# Degree of spin polarisation near the Fermi level, density of states near the Fermi level and maximum atomic spin moment of crystals that contain nickel

Using revPBE in VASP, we calculated the degree of spin polarisation near the Fermi level, density of states near the Fermi level and maximum atomic spin moment of 7 crystals that contain nickel, and the results are listed below. Structure relaxation was done separately, with PBEsol, ahead of the calculations reported here. For mean atomic mass, the formula is all that is needed, so this column is not a calculated property.

```
crystal     structure  degree of spin polarisation (%)  DOS within 0.2 eV of the Fermi level (states/eV per atom)  max. spin moment of an atom (μB)  mean atomic mass (u)
MnInNiPd        F-43m                             28.6                                                      0.564                              3.74                 83.72
MnInNiAu        F-43m                             29.2                                                      0.557                              3.74                106.36
MnInNiPt        F-43m                             29.1                                                      0.584                              3.71                105.88
MnInNiIr        F-43m                             25.3                                                      0.604                              3.59                105.17
Fe2Ni       CdI2 type                             58.9                                                      1.200                              2.47                 56.79
ZrTl2NiTe4      I-42m                             30.2                                                      0.738                              0.77                133.63
Tl2NiSnTe4      I-42m                             23.8                                                      0.796                              0.46                137.07
```

- The 4 crystals that contain indium have a mean maximum atomic spin moment of 3.70 μB. The rest average 1.23 μB.
- On the whole, maximum atomic spin moment and density of states near the Fermi level pull in opposite directions here: where the maximum atomic spin moment is larger, the density of states near the Fermi level is usually lower.
- Exceptions exist. For Fe2Ni, the maximum atomic spin moment is 2.47 μB and the density of states near the Fermi level 1.200 states/eV per atom, for ZrTl2NiTe4 they are 0.77 μB and 0.738 states/eV per atom, so the maximum atomic spin moment of Fe2Ni is larger while its density of states near the Fermi level is higher.